The table below lists the elastic constant C13 and elastic constant C11 of 10 crystals that contain silicon, calculated with HISS in the unnamed plane-wave code.

```
crystal	C13 (GPa)	C11 (GPa)
Zn2SiSnO6 (R3)	155.31	467
HfZn2SiO6 (R3)	152.52	463
SiGeSn2O8 (I-4m2)	169.42	427
Ti2SiGeO8 (I-4m2)	198.45	408
HfTa2SiC4 (P3m1)	145.65	333
ZrTa2SiC4 (P3m1)	143.76	321
Ca6SiGeO2 (P4/mmm)	27.16	144
MgCu2SiSe4 (I-42m)	51.88	91
BaMgSi3 (I-4m2)	49.79	70
MgAg2SiSe4 (I-42m)	45.25	69
```

By and large, elastic constant C11 increases along with elastic constant C13 across these crystals. Against the tendency, Ti2SiGeO8 shows a higher elastic constant C13 than Zn2SiSnO6 (198.45 GPa vs. 155.31 GPa), while its elastic constant C11 is lower (408 GPa vs. 467 GPa).